Band gaps computed for crystals that contain oxygen

For 10 crystals that contain oxygen, the band gaps were calculated at the PW91 level using FLEUR. The results are collected in the following table. Before the calculations, each structure was relaxed using PBE. The mean atomic mass column is derived from the formula of each crystal, not calculated.

| crystal | structure | mean atomic mass (u) | band gap (eV) |
|---|---|---|---|
| Ca2CuBiO4 | P4/mmm | 52.1 | 0.000 |
| AlIn3Cd2O8 | R-3m | 51.7 | 1.079 |
| VWO4 | Cmmm | 49.8 | 0.000 |
| Ir3RuO8 | R-3 | 67.1 | 0.000 |
| Li3NbFe3O8 | R-3m | 27.3 | 0.000 |
| Ba2ZrTiO6 | P4/mmm | 51.0 | 1.791 |
| TiO2 | Pa-3 | 26.6 | 1.435 |
| SrCeO3 | P3m1 | 55.1 | 1.894 |
| K2TaNbO6 | P4/mmm | 44.8 | 1.796 |
| La2YTaO7 | Cmmm | 60.0 | 3.331 |

Within this set, the band gap does not follow the mean atomic mass in any clear way.